The minimum direct gap, formation energy and effective electron mass shown in the table for 9 crystals that contain chlorine are not measured but computed, using PBE as implemented in GPAW 26.7.0.

```
crystal,structure,minimum direct gap (eV),formation energy (eV/atom),electron mass (mₑ)
LiAg3Br2Cl2,P4mm,2.4,-0.738,0.260
Cs2Au2Br5Cl,Fmm2,0.8,-1.009,0.262
Tl3ICl2,P-6m2,2.0,-0.922,0.274
Na2Ag2BrCl3,Pmm2,2.3,-1.106,0.338
Na2LiBr2Cl,P3m1,4.3,-1.695,0.360
MgH4BrClO2,Cm,4.5,-1.304,0.397
Tl2ICl,P4/mmm,1.9,-0.868,0.405
Cs2ClF,R-3m,4.9,-2.297,0.425
Li6CdCl8,Fm-3m,4.2,-1.699,0.489
```

The effective electron mass ranges from 0.260 mₑ for LiAg3Br2Cl2 up to 0.489 mₑ for Li6CdCl8, so these two crystals mark the smallest and the largest effective electron mass in the table. If we order the crystals by effective electron mass, we see that those with a larger effective electron mass mostly have a lower formation energy, though not in every case. Tl2ICl and Na2Ag2BrCl3 run against this tendency. Tl2ICl has the larger effective electron mass (0.405 mₑ against 0.338 mₑ), while its formation energy of -0.868 eV/atom is higher than the -1.106 eV/atom of Na2Ag2BrCl3. Averaged over the 5 crystals that contain bromine, the effective electron mass comes to 0.323 mₑ. The remaining crystals give a mean of 0.398 mₑ.